**Calculated lattice parameter a, band gap and density for crystals of space group P3m1 that contain selenium**

We consider 11 crystals of space group P3m1 that contain selenium. Their lattice parameter a, band gap and density were computed in GPAW at the LDA level and are listed below.

| crystal | a (Å) | band gap (eV) | density (g/cm³) |
|---|---|---|---|
| MgCdSe2 | 4.208 | 1.267 | 4.7 |
| Ga4SeS3 | 3.598 | 1.240 | 4.4 |
| Al4SeS3 | 3.564 | 1.127 | 2.7 |
| Al3GaTe2Se2 | 3.867 | 0.628 | 4.4 |
| In4SeS3 | 3.844 | 0.612 | 5.1 |
| Mo2Te3Se | 3.408 | 0.462 | 8.0 |
| Sn2Se3S | 3.754 | 0.358 | 5.9 |
| Zn4TeSeS2 | 3.905 | 0.354 | 5.2 |
| ZnPbTeSe | 4.045 | 0.293 | 6.6 |
| MgHgSe2 | 4.241 | 0.280 | 6.0 |
| MgCdHgSe3 | 4.242 | 0.206 | 5.9 |

The density and the band gap tend to move in opposite directions. Where the density is higher, the band gap is mostly smaller. Not every pair follows this. Mo2Te3Se has a density of 8.0 g/cm³, and MgCdHgSe3 one of 5.9 g/cm³. The band gap of Mo2Te3Se is larger, however, at 0.462 eV compared with 0.206 eV. At the top of the range lies MgCdSe2, with a band gap of 1.267 eV. At the bottom lies MgCdHgSe3, with 0.206 eV.

LDA usually gives volumes slightly smaller than measured. Densities are therefore slightly too high. A caution is in order. Calculations like these do not establish that each crystal can be made, and some exist only on paper.